Listed below are 7 point defects in crystals that contain sodium with their maximum atomic spin moment and gap between filled and empty levels. These are calculated values, obtained with LDA in CP2K. The structures were not relaxed in these calculations but had been relaxed with r2SCAN before.

```
crystal    crystal structure                                      defect  max. spin moment of an atom (μB)  gap between filled and empty levels (eV)
Na4SeSO8                F222           Na interstitial, cell of 29 atoms                               0.3                                     0.561
Na2Sb4O11               R-3c                Na vacancy, cell of 33 atoms                               0.1                                     0.000
Na4HgP2                 R-3m            P interstitial, cell of 29 atoms                               0.4                                     0.135
NaTi2BiO6                 R3  Ti vacancy (6-fold site), cell of 29 atoms                               0.8                                     0.248
Na4FeO4                  P-1                                    6.25% Mg                               3.9                                     0.286
K2NaAlF6               Fm-3m                 K vacancy, cell of 39 atoms                               0.0                                     0.000
NaCl               rock salt                Cl vacancy, cell of 31 atoms                               0.2                                     0.048
```

The largest maximum atomic spin moment belongs to Na4FeO4 with 6.25% Mg (3.9 μB), and the smallest maximum atomic spin moment to the K vacancy in K2NaAlF6 (0.0 μB). The gap between filled and empty levels and the maximum atomic spin moment tend to rise together: crystals with a larger gap between filled and empty levels mostly show a larger maximum atomic spin moment. This does not hold for the Na interstitial in Na4SeSO8 and the Ti vacancy in NaTi2BiO6. The gap between filled and empty levels of the Na interstitial in Na4SeSO8 is larger, at 0.561 eV against 0.248 eV, but its maximum atomic spin moment is smaller, at 0.3 μB against 0.8 μB.